**Computed Poisson's ratio, mean nearest-neighbour distance, longitudinal speed of sound and band gap for a set of crystals of space group Fd-3m**

The following data cover 7 crystals of space group Fd-3m. For each crystal they give the Poisson's ratio, mean nearest-neighbour distance, longitudinal speed of sound and band gap, calculated with LDA in SIESTA 5.4.2.

```
crystal,Poisson's ratio,mean nearest-neighbour distance (Å),longitudinal speed of sound (km/s),band gap (eV)
Co3N4,0.3972,1.80,8.057,0.0
TiS2,0.2541,2.39,5.670,0.0
Nb,0.3819,2.83,5.438,0.0
LiGa,0.2226,2.63,4.727,0.0
TiO2,0.4200,1.80,8.149,3.3
RbAlO2,0.3230,2.12,6.484,3.4
CsAlO2,0.3018,2.14,5.879,4.6
```

Of the crystals listed, TiO2 has the highest Poisson's ratio, at 0.4200. The lowest Poisson's ratio belongs to LiGa, at 0.2226. Where the Poisson's ratio is higher, the longitudinal speed of sound is usually higher as well. A counterexample is found in Nb and CsAlO2. With 0.3819 against 0.3018, Nb has the higher Poisson's ratio. With 5.438 km/s against 5.879 km/s, its longitudinal speed of sound is still lower than that of CsAlO2.